# Calculated density, volume per atom and band gap of crystals that contain phosphorus

For 21 crystals that contain phosphorus, the density, volume per atom and band gap were calculated with MS-B86bl, using VASP, and are collected in the table.

| crystal | structure | density (g/cm³) | volume per atom (Å³) | band gap (eV) |
|---|---|---|---|---|
| In6SbP5 | P3m1 | 4.832 | 27.65 | 0.000 |
| Ga2InAsP2 | I-4m2 | 4.641 | 23.32 | 0.920 |
| Al2InP3 | P3m1 | 3.216 | 22.52 | 1.589 |
| MgGeP2 | I-42d | 2.945 | 22.40 | 1.819 |
| Al6SbP5 | P3m1 | 2.732 | 22.21 | 0.453 |
| AlIn3P3N | P3m1 | 4.489 | 22.12 | 0.000 |
| Ga6SbP5 | P3m1 | 4.409 | 21.81 | 0.000 |
| Al2GaP3 | P3m1 | 2.885 | 20.78 | 1.850 |
| GaP | wurtzite | 4.038 | 20.70 | 1.646 |
| GaP | zinc blende | 4.076 | 20.51 | 1.863 |
| ZnSiAsP | I2_12_12_1 | 4.058 | 20.40 | 1.405 |
| ZnSiP2 | I-42d | 3.372 | 19.14 | 1.617 |
| ZrP | P6_3/mmc | 5.432 | 18.68 | 0.000 |
| HfP | P6_3/mmc | 9.741 | 17.85 | 0.000 |
| Al2BP3 | P3m1 | 2.448 | 17.83 | 1.394 |
| GaP | WC type | 4.816 | 17.36 | 0.000 |
| GaP | NiAs type | 4.976 | 16.80 | 0.000 |
| WP2 | Cmc2_1 | 9.297 | 14.63 | 0.000 |
| B4As3P | Cm | 4.658 | 13.32 | 1.276 |
| B4AsP3 | Cm | 3.573 | 12.26 | 1.322 |
| BP | wurtzite | 2.951 | 11.76 | 1.333 |

Among the listed crystals, 3 contain antimony. Their mean band gap is 0.151 eV, compared with 1.002 eV for the rest. Crystals with a higher density mostly have a smaller band gap. An exception is seen for GaP (zinc blende) and Al6SbP5: GaP (zinc blende) has the higher density of the two (4.076 g/cm³ against 2.732 g/cm³), yet its band gap is larger (1.863 eV against 0.453 eV).